Here we have 12 crystals that contain oxygen, and for each one the table lists the density and bulk modulus, which we calculated with PBEsol+D3 in SIESTA 5.4.2.

```
crystal     structure  density (g/cm³)  bulk modulus (GPa)
Mg3H4O5         P-3m1              2.7                  82
K2BiSbO6           R3              5.1                  64
ZnIn2O4        spinel              6.7                 155
Mg4SeO3         Pm-3m              3.7                 109
ZnGa2O4        spinel              6.2                 195
ZnO          P4_2/mnm              5.6                 141
ZnO          wurtzite              5.8                 169
NaClO3         P2_1/m              2.7                  36
MgGaInO4          R3m              5.5                 154
ZnO       zinc blende              5.8                 131
Ca3SnO          Pm-3m              4.0                  64
Ca3GeO          Pm-3m              3.5                  68
```

Now compare bulk modulus with density: crystals with a higher bulk modulus mostly have a higher density too. Not every crystal fits, though. Mg3H4O5 has a bulk modulus of 82 GPa against 64 GPa for K2BiSbO6, but its density, at 2.7 g/cm³, is lower than the 5.1 g/cm³ of K2BiSbO6. Likewise for MgGaInO4 and ZnO (zinc blende): MgGaInO4 comes with the higher bulk modulus (154 GPa versus 131 GPa), and still the density of MgGaInO4 is lower than that of ZnO (zinc blende), 5.5 g/cm³ as opposed to 5.8 g/cm³.